In this experiment 9 point defects in crystals that contain antimony were calculated with rev-vdW-DF2 in VASP 6.6.1, and their maximum shift of a host atom and defect formation energy are set out below.

| crystal | crystal structure | defect | max. shift of a host atom (Å) | defect formation energy (eV) |
|---|---|---|---|---|
| Ge2Sb2Te5 | P-3m1 | Sb interstitial, cell of 37 atoms | 1.62 | 2.280 |
| SnSb2Te4 | R-3m | Sb vacancy, cell of 27 atoms | 0.23 | 1.312 |
| SnBiSbSe4 | R3m | Se-on-Bi antisite, cell of 28 atoms | 0.36 | 1.543 |
| Sb6Te7Se2 | C2/m | Sb interstitial, cell of 31 atoms | 1.09 | 1.672 |
| Bi2Sb2Te3S3 | R3m | Te-on-S antisite (site 3 of 3), cell of 30 atoms | 0.13 | 0.446 |
| Ni2SbPS6 | P31m | Ni vacancy, cell of 29 atoms | 0.18 | 1.608 |
| ZrWSb2Cl2 | P-6m2 | W-on-Sb antisite, cell of 24 atoms | 0.17 | 1.420 |
| Ge2SbAsTe5 | P3m1 | Te vacancy (next to 3 As), cell of 35 atoms | 0.31 | 1.475 |
| GeSb4Te7 | P-3m1 | Sb-on-Te antisite (site 2 of 4), cell of 36 atoms | 0.13 | 0.454 |

The defect formation energy and the maximum shift of a host atom broadly go together: crystals whose defect formation energy is higher mostly have a larger maximum shift of a host atom. An exception is the Ni vacancy in Ni2SbPS6: its defect formation energy is higher than that of the Te vacancy in Ge2SbAsTe5 (1.608 eV against 1.475 eV), yet its maximum shift of a host atom is smaller (0.18 Å against 0.31 Å). The defect formation energy ranges from 0.446 eV for the Te-on-S antisite in Bi2Sb2Te3S3 to 2.280 eV for the Sb interstitial in Ge2Sb2Te5. All defects are taken as neutral, with energies given for exchange of atoms with the pure elements.